Calculations with VASP 6.6.1 at the PBE+U level supply the formation energy, volume per atom and maximum atomic spin moment of the 16 crystals that contain manganese assembled in the table. The mean atomic mass requires no calculation, since it is fixed by the formula of each crystal.

```json
[
  {"crystal": "Eu5Mn2C6", "structure": "R-3m", "formation energy (eV/atom)": 0.53, "volume per atom (Å³)": 19.61, "mean atomic mass (u)": 72.4, "max. spin moment of an atom (μB)": 6.9},
  {"crystal": "Cs2NaMnF6", "structure": "C2/m", "formation energy (eV/atom)": -2.99, "volume per atom (Å³)": 18.28, "mean atomic mass (u)": 45.8, "max. spin moment of an atom (μB)": 3.8},
  {"crystal": "EuHf3Mn4Ge4", "structure": "Pm", "formation energy (eV/atom)": -0.36, "volume per atom (Å³)": 17.40, "mean atomic mass (u)": 99.8, "max. spin moment of an atom (μB)": 6.7},
  {"crystal": "Mn3Bi4O6F6", "structure": "I-43m", "formation energy (eV/atom)": -2.26, "volume per atom (Å³)": 17.01, "mean atomic mass (u)": 63.7, "max. spin moment of an atom (μB)": 4.6},
  {"crystal": "KMn2Ag7O6", "structure": "C2/m", "formation energy (eV/atom)": -0.75, "volume per atom (Å³)": 15.70, "mean atomic mass (u)": 62.5, "max. spin moment of an atom (μB)": 3.8},
  {"crystal": "TaMnTlO4", "structure": "P4_322", "formation energy (eV/atom)": -2.29, "volume per atom (Å³)": 14.78, "mean atomic mass (u)": 72.0, "max. spin moment of an atom (μB)": 4.6},
  {"crystal": "Eu2Mn6Ga3Co8", "structure": "R-3m", "formation energy (eV/atom)": 0.06, "volume per atom (Å³)": 14.46, "mean atomic mass (u)": 69.2, "max. spin moment of an atom (μB)": 6.7},
  {"crystal": "Sr6Mn2Rh3O15", "structure": "R32", "formation energy (eV/atom)": -2.34, "volume per atom (Å³)": 13.72, "mean atomic mass (u)": 45.6, "max. spin moment of an atom (μB)": 3.0},
  {"crystal": "Mn3PbSO8", "structure": "Fdd2", "formation energy (eV/atom)": -1.58, "volume per atom (Å³)": 13.37, "mean atomic mass (u)": 40.9, "max. spin moment of an atom (μB)": 4.5},
  {"crystal": "Li2VMnF7", "structure": "Imma", "formation energy (eV/atom)": -3.06, "volume per atom (Å³)": 13.10, "mean atomic mass (u)": 23.0, "max. spin moment of an atom (μB)": 4.7},
  {"crystal": "NaYMn6O8", "structure": "R3", "formation energy (eV/atom)": -2.03, "volume per atom (Å³)": 12.93, "mean atomic mass (u)": 35.6, "max. spin moment of an atom (μB)": 4.5},
  {"crystal": "Sr3Mn3B2O12", "structure": "P-62m", "formation energy (eV/atom)": -2.52, "volume per atom (Å³)": 11.95, "mean atomic mass (u)": 32.1, "max. spin moment of an atom (μB)": 3.2},
  {"crystal": "Mn4CdCoO8", "structure": "F-43m", "formation energy (eV/atom)": -1.78, "volume per atom (Å³)": 11.88, "mean atomic mass (u)": 37.1, "max. spin moment of an atom (μB)": 4.1},
  {"crystal": "MnNiPt2O6", "structure": "Pbam", "formation energy (eV/atom)": -1.15, "volume per atom (Å³)": 11.32, "mean atomic mass (u)": 60.0, "max. spin moment of an atom (μB)": 3.7},
  {"crystal": "Li4Mn3BiO8", "structure": "R-3m", "formation energy (eV/atom)": -1.95, "volume per atom (Å³)": 10.72, "mean atomic mass (u)": 33.1, "max. spin moment of an atom (μB)": 4.4},
  {"crystal": "Li3Mn2CoO6", "structure": "P1", "formation energy (eV/atom)": -2.02, "volume per atom (Å³)": 9.20, "mean atomic mass (u)": 23.8, "max. spin moment of an atom (μB)": 3.8}
]
```

Taken together, the entries show the mean atomic mass growing with the volume per atom in most cases, so that a larger volume per atom mostly goes with a higher mean atomic mass. One pair that goes against it is Cs2NaMnF6 and TaMnTlO4. Although Cs2NaMnF6 has the larger volume per atom, 18.28 Å³ compared with 14.78 Å³, its mean atomic mass of 45.8 u is lower than the 72.0 u of TaMnTlO4. Another case runs against the tendency. Although the volume per atom of Li2VMnF7 (13.10 Å³) is larger than that of MnNiPt2O6 (11.32 Å³), its mean atomic mass, at 23.0 u, is lower than the 60.0 u found for MnNiPt2O6. Those 3 crystals in the table that contain lithium show a mean volume per atom of 11.01 Å³, the rest one of 14.80 Å³.